## Table of outward shift of the neighbours, density of states near the Fermi level and maximum shift of a host atom for point defects in crystals that contain bismuth

We calculated the outward shift of the neighbours, density of states near the Fermi level and maximum shift of a host atom of 14 point defects in crystals that contain bismuth with r2SCAN, using VASP. The results are listed below.

| crystal | crystal structure | defect | mean outward shift of neighbours (Å) | DOS within 0.4 eV of the Fermi level (states/eV per atom) | max. shift of a host atom (Å) |
|---|---|---|---|---|---|
| AlPd6BBi | P-6 | Pd vacancy (8-fold site), cell of 26 atoms | -0.111 | 0.34 | 0.11 |
| Al4Bi2SbP | P3m1 | Sb vacancy, cell of 31 atoms | -0.708 | 0.21 | 2.75 |
| CoBi | NiAs type | Bi vacancy, cell of 31 atoms | 0.049 | 1.00 | 0.10 |
| Nb3Bi | Pm-3n | Nb vacancy, cell of 31 atoms | 0.007 | 0.64 | 0.11 |
| TaBiSN2 | P-6m2 | Bi vacancy, cell of 29 atoms | 0.362 | 0.29 | 0.39 |
| Au2Bi | cubic Laves | Bi vacancy, cell of 23 atoms | -0.062 | 0.32 | 0.14 |
| Rh2Bi | antifluorite | Rh vacancy, cell of 23 atoms | -0.079 | 0.49 | 0.08 |
| Ga2InBi2Sb | P3m1 | Bi vacancy (next to 3 Ga and 1 In), cell of 23 atoms | -0.202 | 0.21 | 0.98 |
| La2BiO2 | I4/mmm | Bi vacancy, cell of 24 atoms | -0.036 | 0.22 | 0.15 |
| Ga6Bi5Sb | Pmm2 | Ga vacancy (site 2 of 4), cell of 23 atoms | -0.314 | 0.34 | 0.39 |
| Ca6SiBiN2 | Fm-3m | Bi-on-Si antisite, cell of 40 atoms | 0.053 | 0.38 | 0.05 |
| PdBi | NiAs type | Pd vacancy, cell of 31 atoms | -0.045 | 0.46 | 0.07 |
| In2Au2BiSb | P-4m2 | In vacancy (site 1 of 2), cell of 23 atoms | 0.067 | 0.40 | 0.26 |
| PtBiTe | P2_13 | Bi-on-Pt antisite, cell of 24 atoms | 0.248 | 0.38 | 0.26 |

Compared pair by pair, the crystal whose density of states near the Fermi level is higher usually has the smaller maximum shift of a host atom. The Nb vacancy in Nb3Bi and the Bi-on-Si antisite in Ca6SiBiN2 run counter to this tendency. The density of states near the Fermi level of the Nb vacancy in Nb3Bi (0.64 states/eV per atom) exceeds that of the Bi-on-Si antisite in Ca6SiBiN2 (0.38 states/eV per atom), whereas the maximum shift of a host atom of the Nb vacancy in Nb3Bi (0.11 Å) is larger than that of the Bi-on-Si antisite in Ca6SiBiN2 (0.05 Å).